Calculated net spin moment per atom, mean nearest-neighbour distance and density of crystals that contain vanadium

The values in the table were not taken from experiment but calculated with PBE+D3(BJ) in VASP: they gave the net spin moment per atom, mean nearest-neighbour distance and density of 16 crystals that contain vanadium. We obtained the mean atomic mass from the formula of each crystal, not from the calculations.

| crystal | structure | net moment per atom (μB) | mean nearest-neighbour distance (Å) | mean atomic mass (u) | density (g/cm³) |
|---|---|---|---|---|---|
| VAlAs2I2 | Amm2 | 0.000 | 2.675 | 80.3 | 5.31 |
| NbVO4 | P-6m2 | 0.010 | 2.020 | 34.6 | 5.07 |
| VW3Te4S4 | P3m1 | 0.059 | 2.505 | 103.4 | 8.47 |
| VWMo2S8 | P3m1 | 0.065 | 2.386 | 56.9 | 5.53 |
| VW3Te2Se6 | P3m1 | 0.070 | 2.557 | 111.0 | 8.87 |
| Ta3VSe8 | P3m1 | 0.090 | 2.568 | 102.1 | 8.27 |
| V2TeS3 | Imm2 | 0.098 | 2.387 | 54.3 | 4.98 |
| HfVS4 | P2/c | 0.168 | 2.398 | 59.6 | 5.25 |
| VSnSe2S2 | P-3m1 | 0.188 | 2.549 | 65.3 | 5.17 |
| TaVTe4 | P2/m | 0.231 | 2.722 | 123.7 | 8.27 |
| LaVSe4 | P2/m | 0.263 | 2.551 | 84.3 | 5.75 |
| VSe2 | R3m | 0.276 | 2.477 | 69.6 | 6.09 |
| VBi2SbI2 | P-6m2 | 0.400 | 3.036 | 140.7 | 8.22 |
| VInTe3 | P3m1 | 0.402 | 2.775 | 109.7 | 6.16 |
| VCl3 | R-3 | 0.500 | 2.367 | 39.3 | 2.98 |
| VMn3O8 | R-3m | 0.832 | 1.920 | 28.6 | 4.35 |

Of all entries, VBi2SbI2 had the largest mean nearest-neighbour distance (3.036 Å) and VMn3O8 the smallest mean nearest-neighbour distance (1.920 Å). As a rule, though not without exceptions, the crystals with the higher mean atomic mass were also those with the larger mean nearest-neighbour distance. For VW3Te4S4 compared with VAlAs2I2, the tendency was reversed. The mean atomic mass was 103.4 u against 80.3 u, while the mean nearest-neighbour distance was 2.505 Å against 2.675 Å, so VW3Te4S4 had the higher mean atomic mass and still the smaller mean nearest-neighbour distance.